Computed values for films with (0001) faces: electron affinity and band gap

The following table gathers 7 films with (0001) faces. For each of them, the electron affinity and band gap were obtained by calculation with r2SCAN+D3(BJ) in VASP 6.6.1. A word on the structures: they were relaxed with PBE before the calculations reported here.

```
crystal	crystal structure	film	electron affinity (eV)	band gap (eV)
Al2O3(0001)	R-3c	17.5 Å	1.3	5.582
Li3Bi(0001)	P6_3/mmc	12.8 Å	2.0	1.094
Lu2O3(0001)	P-3m1	17.3 Å	2.4	4.571
Si3N4(0001)	P6_3/m	5.9 Å	3.7	2.692
GeO2(0001)	–	10 Å, O at the surface	4.9	3.846
Ge3N4(0001)	P6_3/m	7.8 Å	5.2	1.031
Ge5Se4O6(0001)	–	10 Å, Se at the surface	5.4	0.172
```

Of all the crystals in the table, Al2O3(0001) has the largest band gap, 5.582 eV, and Ge5Se4O6(0001) the smallest, 0.172 eV. Crystals with a larger electron affinity tend to have a smaller band gap, though the rule is not without exceptions.

Exceptions exist, and GeO2(0001) and Li3Bi(0001) provide one. Although GeO2(0001) has the larger electron affinity of the two, 4.9 eV against 2.0 eV, its band gap of 3.846 eV is larger than that of Li3Bi(0001), 1.094 eV. Averaged over the 4 crystals that contain oxygen, the band gap comes to 3.543 eV, compared with 1.606 eV for the rest.